Effective electron mass and minimum direct gap for a set of crystals that contain magnesium

For 7 crystals that contain magnesium, the effective electron mass and minimum direct gap were calculated with r2SCAN+rVV10 using VASP 6.6.1, and the results are collected in the following table. Unlike the other columns, the mean atomic mass is not calculated but follows directly from the formula.

```
crystal    structure  electron mass (mₑ)  minimum direct gap (eV)  mean atomic mass (u)
MgCdPb2O4       I4mm               0.376                     0.56                  76.9
MgSn5S6         P4mm               1.021                     0.68                  67.5
MgHgS2           R3m               0.115                     1.14                  72.3
Mg2TeS         P-4m2               0.286                     2.22                  52.1
MgPbO2        P4/nmm               0.437                     2.27                  65.9
MgS             Cmcm               0.517                     3.80                  28.2
MgH2O2         P-3m1               0.447                     5.28                  11.7
```

MgH2O2 has the largest minimum direct gap in the table, 5.28 eV, and MgCdPb2O4 the smallest minimum direct gap, 0.56 eV. A tendency can be seen for the mean atomic mass to be lower in crystals whose minimum direct gap is larger. For MgHgS2 and MgSn5S6 the tendency does not hold. With 1.14 eV, the minimum direct gap of MgHgS2 is larger than the 0.68 eV of MgSn5S6, yet its mean atomic mass, 72.3 u, is higher than 67.5 u.